### Computed mean nearest-neighbour distance and density of crystals of space group P6_3/mmc

The table below lists the mean nearest-neighbour distance and density of 12 crystals of space group P6_3/mmc, calculated with r2SCAN in the unnamed code. The mean atomic mass in the table is not a calculated result but follows directly from the chemical formula.

| crystal | mean nearest-neighbour distance (Å) | mean atomic mass (u) | density (g/cm³) |
|---|---|---|---|
| Pt2Bi3 | 2.8573 | 203.4 | 13.53 |
| SrPdAs | 2.7601 | 89.7 | 6.27 |
| CaCd2 | 3.0997 | 88.3 | 5.88 |
| SrCuAs | 2.7198 | 75.4 | 5.61 |
| Ti3In | 2.9279 | 64.6 | 5.97 |
| Hf3Al3C5 | 2.1261 | 61.5 | 8.60 |
| Ni3Si | 2.4280 | 51.0 | 8.13 |
| RbFeCl3 | 2.6917 | 49.5 | 3.19 |
| V2GeC | 2.1767 | 46.6 | 6.60 |
| Zr3Al3C5 | 2.1436 | 37.7 | 5.13 |
| Ga2O3 | 1.9424 | 37.5 | 6.11 |
| Ti3Al3C5 | 2.0508 | 25.9 | 4.04 |

The mean nearest-neighbour distance and the mean atomic mass move largely in step, and a higher mean atomic mass is found mostly among the crystals whose mean nearest-neighbour distance is larger. Not every pair follows it, however. For CaCd2 the mean nearest-neighbour distance is 3.0997 Å and for Pt2Bi3 it is 2.8573 Å, so CaCd2 has the larger mean nearest-neighbour distance, but its mean atomic mass of 88.3 u is lower than the 203.4 u found for Pt2Bi3.